For 9 elemental crystals, the estimated Vickers hardness, bulk modulus and mean nearest-neighbour distance were calculated with MACE-MPA-0 in MACE 0.3.16. The results are given in the following table.

| crystal | structure | estimated Vickers hardness (GPa) | bulk modulus (GPa) | mean nearest-neighbour distance (Å) |
|---|---|---|---|---|
| C | R-3 | 68.5 | 420.6 | 1.488 |
| C | P4_32_12 | 67.3 | 441.9 | 1.549 |
| Ge | P4_32_12 | 5.5 | 64.1 | 2.519 |
| Si | diamond | 7.4 | 86.3 | 2.367 |
| C | diamond | 60.6 | 358.8 | 1.549 |
| Sn | diamond | 1.6 | 36.2 | 2.854 |
| Si | Cmcm | 6.2 | 72.5 | 2.347 |
| Ge | R-3 | 4.7 | 65.8 | 2.505 |
| C | Ia-3 | 79.0 | 387.2 | 1.458 |

The estimated Vickers hardness tends to decrease as the mean nearest-neighbour distance increases. Crystals whose mean nearest-neighbour distance is larger mostly show a lower estimated Vickers hardness. One exception is Ge (P4_32_12), compared with Ge (R-3). Although the mean nearest-neighbour distance of Ge (P4_32_12) is larger (2.519 Å against 2.505 Å), its estimated Vickers hardness (5.5 GPa) is higher than that of Ge (R-3) (4.7 GPa). The mean nearest-neighbour distance ranges from 1.458 Å for C (Ia-3) to 2.854 Å for Sn.